**Worked example: the volume per atom and density of crystals that contain silicon**

In this example we consider 8 crystals that contain silicon. For each of them the volume per atom and density were calculated at the SevenNet-l3i5 level using SevenNet 0.13.0, and the results are collected in the following table.

```
crystal            volume per atom (Å³)  density (g/cm³)
TiSi2SnO8 (P3m1)                 21.820            2.224
TiTaSi4 (Amm2)                   14.816            6.373
TiTaVSi6 (P2)                    13.953            5.927
PdRu2Si3 (P4mm)                  13.810            7.872
CoPdSi (P6_3/mmc)                12.442            8.605
Co2NiSiGe (P-6m2)                12.353            7.455
Cr2SiO4 (Fddd)                   11.582            4.016
SiGe2CN4O2 (P1)                  11.461            3.961
```

The density does not follow the volume per atom in any clear way here. A useful relation for what follows: density equals mean atomic mass over volume per atom. For a mass in u and a volume in Å³, we multiply by 1.6605 to express the density in g/cm³. Of the crystals in the table, CoPdSi has the highest density, 8.605 g/cm³, and TiSi2SnO8 has the lowest, 2.224 g/cm³. The 3 crystals that contain oxygen have a mean density of 3.400 g/cm³, while the others have a mean of 7.246 g/cm³.